### Calculated maximum gap near the Fermi level, distance to the site's neighbours and substitution energy for sulfur-doped crystals

This table holds maximum gap near the Fermi level, distance to the site's neighbours and substitution energy for 14 sulfur-doped crystals, each obtained from PBEsol calculations run in VASP.

| crystal | crystal structure | defect | max. gap near the Fermi level (eV) | mean distance to neighbours (Å) | substitution energy (eV) |
|---|---|---|---|---|---|
| In2CdSe4 | P-42m | S-doped, cell of 28 atoms | 0.87 | 2.507 | −0.079 |
| MgCd5Te3Se3 | P3m1 | S-doped, cell of 36 atoms | 0.25 | 2.526 | −0.677 |
| ZnCd2Te2Se | P3m1 | S-doped, cell of 24 atoms | 0.31 | 2.569 | −0.028 |
| BN | wurtzite | S-doped, cell of 36 atoms | 3.97 | 1.801 | 8.291 |
| Al2SbAs | P-4m2 | S-doped, cell of 32 atoms | 0.49 | 2.481 | 0.192 |
| MgSiAs2 | I-42d | S-doped, cell of 32 atoms | 0.98 | 2.462 | 0.011 |
| MgIBr | – | S-doped, sheet, cell of 36 atoms | 3.51 | 2.432 | 1.742 |
| InAlN2 | R3m | S-doped, cell of 28 atoms | 0.70 | 2.374 | 1.708 |
| Si3Ge3N8 | P-6 | S-doped, cell of 28 atoms | 1.99 | 2.297 | 3.848 |
| Ba2Bi2Se3O2 | C2/m | S-doped, cell of 27 atoms | 1.30 | 2.790 | 0.008 |
| Li3TaO4 | C2/c | S-doped, cell of 32 atoms | 3.03 | 2.305 | 3.845 |
| Al3SbAs2 | Imm2 | S-doped, cell of 30 atoms | 1.13 | 2.468 | −0.528 |
| Sc4AlN5 | I4/m | S-doped, cell of 30 atoms | 0.21 | 2.404 | 1.211 |
| Al3CuAs2Se2 | P-4m2 | S-doped, cell of 32 atoms | 0.70 | 2.434 | 0.223 |

As a rule, the entries with larger distances to the site's neighbours show lower substitution energies. The trend breaks for S-doped Ba2Bi2Se3O2 and S-doped Al3SbAs2. Although the distance to the site's neighbours of S-doped Ba2Bi2Se3O2 is larger, at 2.790 Å against 2.468 Å, its substitution energy of 0.008 eV is higher than the −0.528 eV of S-doped Al3SbAs2. S-doped Ba2Bi2Se3O2 has the largest distance to the site's neighbours in the table, 2.790 Å, and S-doped BN the smallest, 1.801 Å.

The defects are neutral. Their energies are for atoms exchanged with the pure elements.